### Table of computed effective hole mass and band gap for crystals of space group I-4m2

Calculations with PBEsol in CP2K provided the effective hole mass and band gap of the 8 crystals of space group I-4m2 collected in the following table. Prior to these calculations, the structures were relaxed with PBE.

| crystal | hole mass (mₑ) | band gap (eV) |
|---|---|---|
| Zn4HgS5 | 0.294 | 1.01 |
| Zn4CdS5 | 0.326 | 1.48 |
| Zn4PbS5 | 0.356 | 1.12 |
| MgZn4S5 | 0.401 | 1.97 |
| Ti2SiSnO8 | 1.415 | 2.24 |
| YTaO4 | 2.779 | 2.46 |
| YNbO4 | 2.800 | 1.76 |
| ZrTiSiSnO8 | 3.553 | 2.40 |

The band gap ranges from 1.01 eV for Zn4HgS5 to 2.46 eV for YTaO4. As a rule, though with some deviations, the crystals whose band gap is larger are also those whose effective hole mass is larger.

One deviation concerns Ti2SiSnO8 and YNbO4. The band gap is larger for Ti2SiSnO8, at 2.24 eV against 1.76 eV, but the effective hole mass of Ti2SiSnO8, 1.415 mₑ, is smaller than that of YNbO4, 2.800 mₑ. The 4 crystals that contain sulfur have a mean band gap of 1.40 eV, while the remaining crystals have a mean of 2.21 eV.